Here we have 11 crystals of space group Pm-3m, and for each one the table lists the elastic constant C12, maximum atomic spin moment and elastic constant C44, which we calculated with PBEsol in VASP.

<table>
<tr><th>crystal</th><th>C12 (GPa)</th><th>max. spin moment of an atom (μB)</th><th>C44 (GPa)</th></tr>
<tr><td>TiCr3N4</td><td>126.0</td><td>2.3</td><td>128</td></tr>
<tr><td>Ce3InO</td><td>39.9</td><td>0.4</td><td>44</td></tr>
<tr><td>ZnCo3C</td><td>126.2</td><td>0.4</td><td>98</td></tr>
<tr><td>Hf3VN4</td><td>99.5</td><td>1.5</td><td>133</td></tr>
<tr><td>Co3PbN</td><td>122.0</td><td>0.9</td><td>70</td></tr>
<tr><td>Fe3PdN</td><td>140.5</td><td>2.5</td><td>89</td></tr>
<tr><td>GaFe3C</td><td>127.4</td><td>1.1</td><td>73</td></tr>
<tr><td>NdB6</td><td>14.2</td><td>3.1</td><td>68</td></tr>
<tr><td>CeIr3B</td><td>168.4</td><td>0.2</td><td>40</td></tr>
<tr><td>AlFe3H</td><td>176.9</td><td>2.1</td><td>102</td></tr>
<tr><td>Cr4C3N</td><td>130.0</td><td>1.5</td><td>95</td></tr>
</table>

For elastic constant C44 and elastic constant C12, there's no clear pattern across the table. The elastic constant C12 spans from 14.2 GPa for NdB6 up to 176.9 GPa for AlFe3H.